# Computed minimum direct gap and mean nearest-neighbour distance of crystals that contain aluminium

Below are the minimum direct gap and mean nearest-neighbour distance of 11 crystals that contain aluminium, all calculated with r2SCAN using VASP.

| crystal | structure | minimum direct gap (eV) | mean nearest-neighbour distance (Å) |
|---|---|---|---|
| Al3BP2N2 | P-4m2 | 0.795 | 1.956 |
| Al4SbAs3 | P-43m | 1.079 | 2.499 |
| AlIn2N3 | Cc | 1.099 | 1.980 |
| AlGa2As3 | Imm2 | 1.452 | 2.454 |
| ZnAl4As4S | R3m | 1.910 | 2.401 |
| Y2AlInN4 | P2/m | 2.002 | 2.256 |
| AlInO3 | Imma | 2.584 | 1.937 |
| MgAl2Ga2CdO8 | Imm2 | 3.494 | 1.951 |
| YScAl2O6 | P2_1/c | 3.891 | 1.836 |
| AlB2N3 | I-4m2 | 4.173 | 1.649 |
| Al2O3 | R-3 | 6.951 | 1.846 |

Of the crystals in the table, Al2O3 has the largest minimum direct gap, at 6.951 eV, and Al3BP2N2 has the smallest minimum direct gap, at 0.795 eV. The minimum direct gap and the mean nearest-neighbour distance tend to move in opposite directions in this set.

The tendency does not hold for AlGa2As3 and Al3BP2N2. With 1.452 eV against 0.795 eV, AlGa2As3 has the larger minimum direct gap, but its mean nearest-neighbour distance, 2.454 Å, is larger than that of Al3BP2N2, 1.956 Å. The same kind of exception appears when I compare ZnAl4As4S with AlIn2N3. The minimum direct gap of ZnAl4As4S is 1.910 eV and that of AlIn2N3 is 1.099 eV, so ZnAl4As4S has the larger minimum direct gap. Even so, the mean nearest-neighbour distance of ZnAl4As4S (2.401 Å) is larger than that of AlIn2N3 (1.980 Å).